**Calculated density and mean nearest-neighbour distance for crystals of space group I4/m**

Here are 9 crystals of space group I4/m with their density and mean nearest-neighbour distance. These values come from PBEsol calculations run in Quantum ESPRESSO 7.5. Only the mean atomic mass is not a result of the calculations, since it is just the formula weight divided by the number of atoms. Not every crystal in this list can necessarily be made. Calculations of this kind cannot show that, and some of the entries exist only on paper.

```
crystal,mean atomic mass (u),density (g/cm³),mean nearest-neighbour distance (Å)
Sr2TiPbO6,52.63,6.7,2.094
YZr4O10,40.92,6.1,2.193
Sr2TiRuO6,42.02,5.9,2.092
Sr2ZrNbO6,45.54,5.7,2.140
Na4IrO4,38.69,4.9,2.083
Ba2CaWS6,69.09,4.7,2.553
Al4Co,33.37,4.0,2.638
Mg4Sc,28.44,2.1,3.074
SrCa4,49.59,1.9,3.842
```

On the whole, density and mean nearest-neighbour distance move in opposite directions here. Where the density is higher, the mean nearest-neighbour distance is usually smaller. For YZr4O10 and Na4IrO4, the density is 6.1 g/cm³ and 4.9 g/cm³, and the mean nearest-neighbour distance is 2.193 Å and 2.083 Å. Here the crystal with the higher density has the larger mean nearest-neighbour distance, against the tendency. Of all the entries, Na4IrO4 has the smallest mean nearest-neighbour distance (2.083 Å), while SrCa4 has the largest (3.842 Å).